Values of elastic constant C11 and elastic constant C44 for crystals of three elements

The table lists the elastic constant C11 and elastic constant C44 of 14 crystals of three elements, calculated with PET-MAD-S 1.6 in UPET 0.3.1. Only the mean atomic mass is taken directly from the formula.

```
crystal                mean atomic mass (u)  C11 (GPa)  C44 (GPa)
KGaF4 (I-4m2)                         30.80         56      15.98
Hf3Ti4N7 (R-3m)                       58.93        423     184.99
AgAu2Pt (F-43m)                      174.22        110      64.02
KAgBr2 (P-3m1)                        76.69         39       9.39
Rb4ZnP2 (R-3m)                        67.03         26       4.74
KClF4 (I4/mcm)                        25.09         30       9.94
InPtSn (half-Heusler)                142.87        121      30.03
ZrSi4C5 (I-4)                         26.36        309     134.86
NaAg3I4 (P-43m)                      106.78         25       5.55
LiIn2Pt (Heusler)                    107.92        102      65.12
ZrTaSi2 (R-3m)                        82.09        213     110.67
BaLu2Hf (P-6m2)                      166.44         48       2.98
Ge4SnC (P3m1)                         70.21        103      34.54
Ta2Nb3C5 (P-6m2)                      70.07        405      23.90
```

The elastic constant C11 of Hf3Ti4N7, 423 GPa, is the highest in the table, and that of NaAg3I4, 25 GPa, is the lowest. As a tendency, crystals whose elastic constant C44 is higher also have a higher elastic constant C11. A counterexample is LiIn2Pt, whose elastic constant C44 of 65.12 GPa is higher than the 23.90 GPa of Ta2Nb3C5, while its elastic constant C11, 102 GPa, is lower than the 405 GPa found for Ta2Nb3C5. The 3 crystals that contain carbon have a mean elastic constant C11 of 272 GPa, the others one of 108 GPa.